Calculated volume per atom and Poisson's ratio of crystals that contain cobalt

For 8 crystals that contain cobalt I calculated the volume per atom and Poisson's ratio with MACE-MPA-0, using MACE, and the following table sets out the results.

| crystal | structure | volume per atom (Å³) | Poisson's ratio |
|---|---|---|---|
| Be3CoO4 | Amm2 | 8.486 | 0.326 |
| BeFeCo2 | Heusler | 10.352 | 0.294 |
| CoCu3 | Cu3Au type | 11.716 | 0.323 |
| CoNiSiGe | P2_1 | 11.740 | 0.327 |
| NbCo6Mo | P4/mmm | 12.050 | 0.290 |
| Fe3CoNiPt | Amm2 | 12.419 | 0.325 |
| FeCoPd2 | I-4m2 | 13.755 | 0.350 |
| NbCoGe | half-Heusler | 15.751 | 0.321 |

The volume per atom ranges from 8.486 Å³ for Be3CoO4 up to 15.751 Å³ for NbCoGe. Here Poisson's ratio and volume per atom do not follow each other in any obvious way.